Worked example: mean nearest-neighbour distance and band gap of crystals of space group Pm that contain tin

Consider the 9 crystals of space group Pm that contain tin in the table below, whose mean nearest-neighbour distance and band gap have been obtained from PBEsol calculations run in SIESTA. Unlike the other columns, the mean atomic mass needs no calculation of this kind, since it follows from the formula.

```
crystal	mean atomic mass (u)	mean nearest-neighbour distance (Å)	band gap (eV)
Ag3Au3Sn2	144	2.90	0.00
Si4GeSnN8	30	1.77	2.64
BaSnC2S2N2Cl2	44	1.93	2.30
Cu3Au3Sn2	127	2.71	0.00
Hf2Si2GeSnN8	51	1.86	1.45
Si5Sn3	62	2.44	0.21
HfGeSn4N8	60	2.00	0.26
HfSi2GeSn2N8	47	1.86	1.31
SnPbTeSe	133	2.99	0.00
```

If we split the table, the 5 crystals that contain nitrogen come to a mean band gap of 1.59 eV, and the remaining ones to 0.05 eV. If we order the crystals by band gap, the mean atomic mass mostly decreases along the list, so a larger band gap tends to come with a lower mean atomic mass. A case that runs against it is Hf2Si2GeSnN8, whose band gap of 1.45 eV exceeds the 1.31 eV of HfSi2GeSn2N8, while its mean atomic mass of 51 u is higher than the value for HfSi2GeSn2N8, 47 u.

With PBEsol, calculated band gaps usually come out smaller than the measured values.